Let's look at 14 crystals that contain aluminium. We use MACE 0.3.16 with MACE-MPA-0 to calculate their elastic constant C12, transverse speed of sound, Young's modulus and elastic constant C13, and the table sums them up.

```
crystal             C12 (GPa)  transverse speed of sound (km/s)  Young's modulus (GPa)  C13 (GPa)
Eu2Al3In (R-3m)         17.29                             2.716                  99.33      18.53
AlAgTe2 (R3m)           28.58                             1.306                  23.97      27.03
AlCd2Cu5 (I4/mmm)       35.94                             2.124                  99.84      99.30
AlGa3Sb3As (P3m1)       37.79                             2.322                  68.42      27.86
Al5BSb6 (P3m1)          42.43                             2.398                  65.21      36.43
BaZrAl4Au4 (P4mm)       52.95                             1.606                  63.49      71.90
Sr2AlBiO6 (P4/mmm)      56.63                             3.665                 206.29      69.34
AlInP2 (R3m)            59.86                             3.214                  97.04      49.36
Al2AsP (R-3m)           64.31                             3.347                 112.31      68.01
TiAl3Co2 (P-3m1)        75.08                             3.036                 120.83      53.65
La2AlBiO6 (R-3)        116.63                             2.252                 100.33      69.80
TaAlWC (R3m)           117.48                             2.185                 152.48     115.79
NbAlCoRh (P4mm)        117.60                             3.212                 226.51     164.14
La2ScAlO6 (P4/mmm)     120.37                             4.119                 257.93      98.63
```

If we compare any two crystals, the one with the higher Young's modulus most often has the higher transverse speed of sound as well. One exception shows up with TaAlWC and AlInP2: TaAlWC has the higher Young's modulus (152.48 GPa against 97.04 GPa), and still its transverse speed of sound is lower, 2.185 km/s against 3.214 km/s.